Comparison of point defects in crystals that contain oxygen by change in volume per atom and maximum gap near the Fermi level

Below are the change in volume per atom and maximum gap near the Fermi level of 11 point defects in crystals that contain oxygen, obtained from PBE calculations in Quantum ESPRESSO.

```
crystal    crystal structure                      defect  change in volume (%)  max. gap near the Fermi level (eV)
Li2IrReO6                R-3                    12.5% Zn                 1.064                                 0.3
ZnCdO2                  P3m1  La-doped, cell of 36 atoms                 1.975                                 0.3
ZnBeO2                  P3m1                    11.1% In                 2.155                                 0.5
WO3                     Im-3  Ta-doped, cell of 32 atoms                 1.203                                 0.6
GeSnO4                P2_1/c                    16.7% In                 0.805                                 0.9
MgZnO2                  P3m1  Cl-doped, cell of 36 atoms                 4.419                                 1.6
SrTiO3                  P4mm   Y-doped, cell of 30 atoms                -0.787                                 2.2
La2O3                  P-3m1  Ba-doped, cell of 30 atoms                 2.081                                 3.9
ZrO2                P4_2/nmc  La-doped, cell of 24 atoms                 4.883                                 4.0
Zr3HfO8                I-42m   Y-doped, cell of 24 atoms                 2.545                                 4.1
K2CaC2O6                R-3m  Na-doped, cell of 44 atoms                -0.299                                 4.2
```

A mean maximum gap near the Fermi level of 0.8 eV is found for the 3 crystals that contain zinc, compared with 2.5 eV for all others. Across the table, the change in volume per atom varies without evident dependence on the maximum gap near the Fermi level.